### Table of ionisation energy, minimum direct gap and electron affinity for films with (11-20) faces that contain sulfur

For 10 films with (11-20) faces that contain sulfur, we calculated the ionisation energy, minimum direct gap and electron affinity with r2SCAN, using the unnamed plane-wave code, and gathered the results in the table. For the geometry, an earlier relaxation with PBEsol was used.

```json
[
  {"crystal": "Zn2Cd2TeS3(11-20)", "crystal structure": "P3m1", "film": "10.1 Å", "ionisation energy (eV)": 5.35, "minimum direct gap (eV)": 1.6, "electron affinity (eV)": 3.722},
  {"crystal": "ZnS(11-20)", "crystal structure": "P6_3mc", "film": "9.5 Å", "ionisation energy (eV)": 6.39, "minimum direct gap (eV)": 3.2, "electron affinity (eV)": 3.232},
  {"crystal": "Mg2Zn3S5(11-20)", "crystal structure": "R3m", "film": "3.9 Å", "ionisation energy (eV)": 6.60, "minimum direct gap (eV)": 3.6, "electron affinity (eV)": 2.973},
  {"crystal": "Cd4As2S(11-20)", "crystal structure": "P3m1", "film": "8.9 Å", "ionisation energy (eV)": 5.28, "minimum direct gap (eV)": 1.2, "electron affinity (eV)": 4.133},
  {"crystal": "Zn3Hg2S5(11-20)", "crystal structure": "R3m", "film": "7.8 Å", "ionisation energy (eV)": 6.11, "minimum direct gap (eV)": 1.8, "electron affinity (eV)": 4.286},
  {"crystal": "MgCdSeS(11-20)", "crystal structure": "P3m1", "film": "8.3 Å", "ionisation energy (eV)": 6.56, "minimum direct gap (eV)": 2.9, "electron affinity (eV)": 3.696},
  {"crystal": "ZnHgSeS(11-20)", "crystal structure": "R3m", "film": "8.1 Å", "ionisation energy (eV)": 5.93, "minimum direct gap (eV)": 1.6, "electron affinity (eV)": 4.360},
  {"crystal": "Zn4Se3S(11-20)", "crystal structure": "R3m", "film": "3.9 Å", "ionisation energy (eV)": 6.08, "minimum direct gap (eV)": 3.0, "electron affinity (eV)": 3.062},
  {"crystal": "Zn2CdHgS4(11-20)", "crystal structure": "P3m1", "film": "7.9 Å", "ionisation energy (eV)": 6.19, "minimum direct gap (eV)": 2.2, "electron affinity (eV)": 4.005},
  {"crystal": "MgZn2CdS4(11-20)", "crystal structure": "P3m1", "film": "3.9 Å", "ionisation energy (eV)": 6.54, "minimum direct gap (eV)": 3.4, "electron affinity (eV)": 3.169}
]
```

The electron affinity generally moves against the minimum direct gap. Crystals with a larger minimum direct gap mostly show a smaller electron affinity, even if not all of them do. Not every crystal fits. Zn3Hg2S5(11-20) has a minimum direct gap of 1.8 eV and Zn2Cd2TeS3(11-20) one of 1.6 eV, so the minimum direct gap of Zn3Hg2S5(11-20) is larger. Yet the electron affinity of Zn3Hg2S5(11-20) is larger: 4.286 eV against 3.722 eV. Averaged over the 3 crystals that contain mercury, the electron affinity is 4.217 eV. Averaged over all the others, it is 3.427 eV.